### Table of volume per atom and density for crystals of three elements

This entry covers 13 crystals of three elements. Their volume per atom and density come from PET-MAD-S 1.6 calculations run in UPET. The mean atomic mass needs no calculation, since the formula alone fixes it.

<table>
<tr><th>crystal</th><th>structure</th><th>volume per atom (Å³)</th><th>mean atomic mass (u)</th><th>density (g/cm³)</th></tr>
<tr><td>Ta4SeS</td><td>P4mm</td><td>18.357</td><td>139.14</td><td>12.586</td></tr>
<tr><td>Ru2AsP</td><td>Pmc2_1</td><td>14.480</td><td>77.01</td><td>8.831</td></tr>
<tr><td>CuPSe</td><td>Pnma</td><td>19.363</td><td>57.83</td><td>4.960</td></tr>
<tr><td>AlBiO3</td><td>R3c</td><td>11.072</td><td>56.79</td><td>8.518</td></tr>
<tr><td>Sc2Br3Cl3</td><td>Pm</td><td>30.752</td><td>54.50</td><td>2.943</td></tr>
<tr><td>CsNa2S3</td><td>Amm2</td><td>29.650</td><td>45.84</td><td>2.567</td></tr>
<tr><td>AlMoN</td><td>P4/nmm</td><td>12.356</td><td>45.65</td><td>6.135</td></tr>
<tr><td>ZrTi3Si4</td><td>Cc</td><td>15.588</td><td>43.40</td><td>4.623</td></tr>
<tr><td>Li2ZnGe</td><td>F-43m</td><td>14.027</td><td>37.97</td><td>4.495</td></tr>
<tr><td>Si3Ge3N8</td><td>P-6</td><td>11.289</td><td>29.59</td><td>4.352</td></tr>
<tr><td>Al5InN6</td><td>P4/mmm</td><td>9.158</td><td>27.81</td><td>5.043</td></tr>
<tr><td>GaBN2</td><td>P3m1</td><td>8.593</td><td>27.14</td><td>5.244</td></tr>
<tr><td>MgHF</td><td>half-Heusler</td><td>9.551</td><td>14.77</td><td>2.568</td></tr>
</table>

A larger volume per atom tends to come with a higher mean atomic mass in this table. CsNa2S3 and Ru2AsP go against this: CsNa2S3 has a volume per atom of 29.650 Å³ and Ru2AsP one of 14.480 Å³, but the mean atomic mass is 45.84 u for CsNa2S3 and 77.01 u for Ru2AsP, so that of CsNa2S3 is lower. ZrTi3Si4 and AlBiO3 are a further exception. ZrTi3Si4 has the larger volume per atom (15.588 Å³ against 11.072 Å³), yet its mean atomic mass is lower (43.40 u against 56.79 u). On average, the volume per atom comes to 10.349 Å³ for the 4 crystals that contain nitrogen and to 18.093 Å³ for the remaining ones.